# Computed mean nearest-neighbour distance, Young's modulus and maximum zone-centre phonon frequency without LO shift for a set of crystals that contain cadmium

Calculations with LDA in GPAW supply the mean nearest-neighbour distance, Young's modulus and maximum zone-centre phonon frequency without LO shift of the 12 crystals that contain cadmium gathered in the following table.

| crystal | structure | mean nearest-neighbour distance (Å) | Young's modulus (GPa) | max. phonon at Γ, no LO shift (cm⁻¹) |
|---|---|---|---|---|
| Cd2SnS3 | P-3m1 | 2.7051 | 90.6 | 259.24 |
| ZnCdO2 | P-4m2 | 2.0228 | 72.3 | 518.36 |
| CdPb2Se3 | P-3m1 | 2.9021 | 68.3 | 156.53 |
| ZnCdSeS | R3m | 2.3664 | 64.5 | 311.90 |
| Cd2AgAu | Heusler | 2.8308 | 54.9 | 138.71 |
| CdS | wurtzite | 2.4879 | 50.7 | 309.15 |
| NaCdP | P6_3mc | 2.5930 | 46.0 | 291.56 |
| CdTe | zinc blende | 2.7652 | 42.7 | 148.50 |
| Cd2TeSe | P3m1 | 2.6416 | 42.0 | 183.71 |
| CdTe | wurtzite | 2.7658 | 41.9 | 151.30 |
| MgCd2Te2S | I-4m2 | 2.6344 | 39.7 | 293.21 |
| Li3Cd | Fm-3m | 2.7852 | 27.9 | 369.24 |

Where the mean nearest-neighbour distance is larger, the maximum zone-centre phonon frequency without LO shift is usually lower. For Li3Cd, the mean nearest-neighbour distance of 2.7852 Å exceeds the 2.5930 Å of NaCdP, yet its maximum zone-centre phonon frequency without LO shift is higher, 369.24 cm⁻¹ against 291.56 cm⁻¹, contrary to the trend.